Here we look at 11 crystals of space group P3m1 that contain carbon. For each one, the table gives the Poisson's ratio, lattice parameter a and basal-plane Drude plasma energy, calculated with PBEsol using the unnamed code.

```
crystal   Poisson's ratio  a (Å)  basal-plane Drude plasma energy (eV)
Ta2VWC2             0.280  3.035                                  4.28
TiTaCN              0.273  3.004                                  3.39
AlWC2               0.348  3.293                                  3.36
Ti2VCN2             0.221  2.960                                  5.25
TaMoAsC             0.264  3.057                                  2.71
Zr2HfCN2            0.222  3.238                                  7.23
Zr2VCN2             0.240  3.161                                  4.48
NbAlC2              0.335  3.551                                  2.60
Zr2TaC2N            0.227  3.227                                  5.61
Hf2VCN2             0.228  3.142                                  4.86
HfNbCN              0.261  3.103                                  2.79
```

The basal-plane Drude plasma energy spans a range from 2.60 eV for NbAlC2 up to 7.23 eV for Zr2HfCN2. These are the lowest and highest values in the table. There is a tendency in the table: where the Poisson's ratio is higher, the basal-plane Drude plasma energy is usually lower. It is a tendency, not a strict law, so some crystals may not follow it. Ta2VWC2 does not follow this pattern. Its Poisson's ratio of 0.280 is higher than the 0.261 of HfNbCN, yet its basal-plane Drude plasma energy, 4.28 eV, is higher than that of HfNbCN (2.79 eV). Taking the mean basal-plane Drude plasma energy over the 3 crystals that contain zirconium gives 5.77 eV. For the remaining crystals, the mean is 3.66 eV. We might expect a steady trend when one element moves down its group. In Ti2VCN2 5.25 eV, Zr2VCN2 4.48 eV, Hf2VCN2 4.86 eV, however, the basal-plane Drude plasma energy goes up at some steps and down at others.